## On the band gap and formation energy of crystals of space group P4 that contain oxygen

For 10 crystals of space group P4 that contain oxygen, the band gap and formation energy were calculated with PBEsol in GPAW 26.7.0, and the results are collected in the following table. The column of mean atomic masses is derived from the formulae and does not depend on the calculations.

| crystal | mean atomic mass (u) | band gap (eV) | formation energy (eV/atom) |
|---|---|---|---|
| TaNbV2O10 | 38 | 1.663 | -2.5489 |
| TaV2PO10 | 34 | 1.273 | -2.2153 |
| TaV2SbO10 | 40 | 1.547 | -2.1809 |
| W3MoO12 | 52 | 0.632 | -2.1303 |
| TaV2BiO10 | 47 | 0.511 | -2.0126 |
| CrW3O12 | 50 | 0.000 | -1.9798 |
| NbCrS2O10 | 26 | 0.000 | -1.6955 |
| W3SeO12 | 51 | 0.000 | -1.6578 |
| NbCrTe2O10 | 40 | 0.000 | -1.4996 |
| NbCrSe2O10 | 33 | 0.000 | -1.2521 |

- When the 4 crystals that contain vanadium are taken separately, their band gaps average 1.248 eV. The other crystals average 0.105 eV.
- In general, a higher formation energy is accompanied by a smaller band gap, although the relation is not strict.
- An exception is provided by TaV2SbO10 and TaV2PO10. The formation energy is higher for TaV2SbO10, at -2.1809 eV/atom compared with -2.2153 eV/atom, yet the band gap of TaV2SbO10 is larger, at 1.547 eV compared with 1.273 eV.